# Data for crystals of space group P-3m1 that contain sulfur: band gap, mean nearest-neighbour distance and density

The table below lists the band gap, mean nearest-neighbour distance and density of 8 crystals of space group P-3m1 that contain sulfur, as calculated with vdW-DF-cx in SIESTA 5.4.2.

| crystal | band gap (eV) | mean nearest-neighbour distance (Å) | density (g/cm³) |
|---|---|---|---|
| NbSeS | 0.0 | 2.52 | 5.581 |
| ReSeS | 0.0 | 2.45 | 8.943 |
| ReWS4 | 0.0 | 2.41 | 7.953 |
| NbWS4 | 0.0 | 2.44 | 6.154 |
| GeSnS4 | 0.4 | 2.53 | 4.218 |
| MoSeS | 0.6 | 2.46 | 6.031 |
| HfSnS4 | 0.8 | 2.57 | 5.299 |
| WMoS4 | 0.8 | 2.41 | 6.375 |

For most entries, a higher density is accompanied by a smaller mean nearest-neighbour distance. An exception is found in ReSeS and WMoS4: ReSeS has the higher density of the two (8.943 g/cm³ against 6.375 g/cm³), yet its mean nearest-neighbour distance is larger than that of WMoS4 (2.45 Å against 2.41 Å).